# Computed volume per atom and density across crystals of space group P2/m

For 8 crystals of space group P2/m I computed the volume per atom and density with PBE in VASP, and the results are collected in the table below.

| crystal | volume per atom (Å³) | density (g/cm³) |
|---|---|---|
| BaHgI4 | 50.82 | 4.6 |
| BaIn2As2 | 31.12 | 5.5 |
| Hf4C | 19.12 | 12.6 |
| PrBe3Si | 16.79 | 3.9 |
| MgH2 | 14.12 | 1.0 |
| Hf4O3 | 13.54 | 13.3 |
| SnH2 | 13.15 | 5.1 |
| ZrNb2N4 | 12.31 | 6.4 |

- Comparing the density with the volume per atom row by row, no consistent pattern shows up.
- The density follows directly from two numbers: the mean atomic mass and the volume per atom. Dividing the first, in u, by the second, in Å³, and multiplying by 1.6605 gives g/cm³.
- Looking at the density, the extremes are Hf4O3 at 13.3 g/cm³ and MgH2 at 1.0 g/cm³.